## Crystals of space group Cm that contain oxygen: static permittivity, volume per atom and shear modulus

Calculations with PBEsol in VASP gave the static permittivity, volume per atom and shear modulus listed here. The table holds 6 crystals of space group Cm that contain oxygen.

| crystal | static relative permittivity | volume per atom (Å³) | shear modulus (GPa) |
|---|---|---|---|
| Ba2CuAgO3 | 11.7 | 21.2 | 17.0 |
| Cs2BrClO6 | 6.1 | 19.5 | 9.5 |
| K2IBrO6 | 8.8 | 16.9 | 15.8 |
| ZrWMoO8 | 16.8 | 16.6 | 20.3 |
| Cd2MoSiO7 | 10.8 | 13.7 | 32.0 |
| Mg2SiSnO6 | 10.0 | 11.6 | 45.3 |

The largest volume per atom in the table belongs to Ba2CuAgO3. The smallest belongs to Mg2SiSnO6. As a rule, a larger volume per atom comes with a lower shear modulus. The rule is not strict. Ba2CuAgO3 and Cs2BrClO6 are one exception. The volume per atom of Ba2CuAgO3 is larger (21.2 Å³ against 19.5 Å³). But its shear modulus is higher (17.0 GPa against 9.5 GPa).